Calculated densities of states near the Fermi level of crystals that contain molybdenum

Using CP2K 2026.2, the densities of states near the Fermi level were calculated at the PBEsol level for 9 crystals that contain molybdenum, and the values are summarised in the following table. It should be borne in mind that the mean atomic mass is determined by the formula and not by the calculations.

```
crystal             DOS within 0.2 eV of the Fermi level (states/eV per atom)  mean atomic mass (u)
Na2ReMoO6 (R-3)                                                          0.25                 42.41
Mo2Si3C5 (P3m1)                                                          0.33                 33.62
LaCuMo2O6 (P4/mmm)                                                       0.39                 49.04
TaWMo3As5 (P3m1)                                                         0.45                102.72
Nb2MoN3 (I4/mmm)                                                         0.55                 53.96
WMo2 (I4/mmm)                                                            0.56                125.25
WMo6 (Fmmm)                                                              0.57                108.51
ZrRu2MoN2 (P4mm)                                                         0.80                 69.55
TaNb3Mo2 (P-3m1)                                                         0.81                108.59
```

In general, the density of states near the Fermi level tends to be higher where the mean atomic mass is higher. The comparison of WMo2 with ZrRu2MoN2 runs counter to this trend. Although WMo2 has the higher mean atomic mass of the two (125.25 u against 69.55 u), its density of states near the Fermi level is lower (0.56 states/eV per atom against 0.80 states/eV per atom).